For 7 crystals that contain tin, the transverse speed of sound and formation energy were calculated with LDA using CP2K and are given below.

| crystal | transverse speed of sound (km/s) | formation energy (eV/atom) |
|---|---|---|
| Si3Sn (P3m1) | 3.599 | 0.1341 |
| Si5GeSn2 (Amm2) | 3.535 | 0.0885 |
| Ge7Sn (P-43m) | 2.914 | 0.0331 |
| Sn4TeSe2S (Pmmm) | 2.120 | -0.3561 |
| Sn7TeSe6 (C2/m) | 2.250 | -0.3582 |
| GeSnS2 (Pm) | 2.343 | -0.4250 |
| SnS (Pnma) | 2.202 | -0.5182 |

In this set, Sn4TeSe2S has the lowest transverse speed of sound, 2.120 km/s, and Si3Sn the highest, 3.599 km/s. As a tendency, the transverse speed of sound is higher for the crystals with a higher formation energy. The tendency fails for Sn4TeSe2S and GeSnS2. Although Sn4TeSe2S has the higher formation energy, -0.3561 eV/atom against -0.4250 eV/atom, its transverse speed of sound of 2.120 km/s is lower than the 2.343 km/s of GeSnS2. The mean transverse speed of sound is 2.222 km/s for the 3 crystals that contain sulfur and 3.075 km/s for all others.